**The volume per atom, density and formation energy of crystals of space group Cmc2_1**

For this comparison I took 9 crystals of space group Cmc2_1 and calculated their volume per atom, density and formation energy with HSE06, using VASP.

```
crystal   volume per atom (Å³)  density (g/cm³)  formation energy (eV/atom)
BaCaSnO4                  15.1              5.7                      -2.417
Zn3TeS2                   22.6              4.7                      -0.798
K2S3                      28.0              2.1                      -0.860
BaSrSnO4                  15.6              6.2                      -2.451
CdHg2Se3                  29.3              7.1                      -0.452
BaSnPbO4                  16.2              7.7                      -1.861
Si3Ge2C                   16.7              4.0                       0.092
Si3GeC2                   13.1              3.8                       0.066
Ga4SbAs3                  24.3              5.3                      -0.385
```

Knowing the formation energy of a crystal in this table does not help much in guessing its volume per atom. Splitting the table in two, I get a mean volume per atom of 15.6 Å³ for the 3 crystals that contain barium and of 22.3 Å³ for the rest. I should add that calculations of this kind say nothing about whether every one of these crystals can be made. Some exist only on paper.